Calculations with LDA in CP2K were carried out for 14 point defects in crystals that contain sulfur. The resulting maximum shift of a host atom and gap between filled and empty levels are summarized in the table.

| crystal | crystal structure | defect | max. shift of a host atom (Å) | gap between filled and empty levels (eV) |
|---|---|---|---|---|
| Al4Te2SeS | P3m1 | Se-on-S antisite, cell of 32 atoms | 0.06 | 0.71 |
| CdPbSeS | R3m | S-on-Se antisite, cell of 28 atoms | 0.07 | 0.54 |
| MoSeS | P-6m2 | Mo vacancy (next to 6 Se), +0.8% biaxial strain in the (0001) plane, cell of 23 atoms | 0.08 | 0.00 |
| ZnAl2S4 | spinel | Al vacancy, cell of 27 atoms | 0.13 | 0.00 |
| Sn4Te2SeS | P2/m | S-on-Te antisite (site 1 of 2), −1.5% biaxial strain in the (001) plane, cell of 32 atoms | 0.15 | 0.28 |
| FeS2 | Pnnm | Fe interstitial, cell of 25 atoms | 0.22 | 0.00 |
| TiSnS4 | P3m1 | Sn interstitial, cell of 25 atoms | 0.28 | 0.00 |
| GeSeS | – | S vacancy, sheet, cell of 35 atoms | 0.28 | 0.00 |
| Ge4Se3S | – | Ge vacancy (next to 2 S and 3 Se), sheet, cell of 31 atoms | 0.33 | 0.00 |
| Mo4Te3Se2S3 | Cm | Mo vacancy (next to 2 S, 2 Se and 2 Te), cell of 23 atoms | 0.41 | 0.00 |
| Cd6Se5S | Cm | Se vacancy (site 5 of 5), cell of 23 atoms | 0.84 | 0.95 |
| MoS2 | P6_3/mmc | S interstitial, +0.75% biaxial strain in the (0001) plane, cell of 25 atoms | 0.97 | 0.17 |
| Mo2TeS3 | P3m1 | S interstitial, cell of 25 atoms | 1.27 | 0.00 |
| Sn2SeS3 | Imm2 | Sn vacancy (next to 4 S and 2 Se), cell of 23 atoms | 1.32 | 0.29 |

Values of the maximum shift of a host atom range from 0.06 Å for the Se-on-S antisite in Al4Te2SeS to 1.32 Å for the Sn vacancy in Sn2SeS3. When the crystals are compared by gap between filled and empty levels, no consistent pattern in the maximum shift of a host atom emerges.